Calculated values (LAK, VASP) of the minimum direct gap and ionisation energy are tabulated for 8 films with (11-20) faces. The crystal structures had been relaxed beforehand with PBEsol.

```
crystal           crystal structure                     film  minimum direct gap (eV)  ionisation energy (eV)
AlBN2(11-20)                   P3m1                    8.6 Å                      3.1                    5.32
Cs2BrCl(11-20)                 R-3m                    7.5 Å                      4.3                    5.58
NaBiS2(11-20)                  R-3m                    8.0 Å                      2.4                    4.98
InN(11-20)                 wurtzite                    8.8 Å                      0.8                    5.55
ScN(11-20)                 P6_3/mmc                    5.5 Å                      1.2                    3.40
AlGaInAs3(11-20)               P3m1                    8.2 Å                      1.8                    5.37
Al5Sb3As2(11-20)                  –  11 Å, As at the surface                      1.8                    5.45
Y2ScAlO6(11-20)               P-6m2                    7.0 Å                      3.7                    5.41
```

Cs2BrCl(11-20) has the largest minimum direct gap (4.3 eV) and InN(11-20) the smallest minimum direct gap (0.8 eV). The ionisation energy does not follow the minimum direct gap in any clear way here.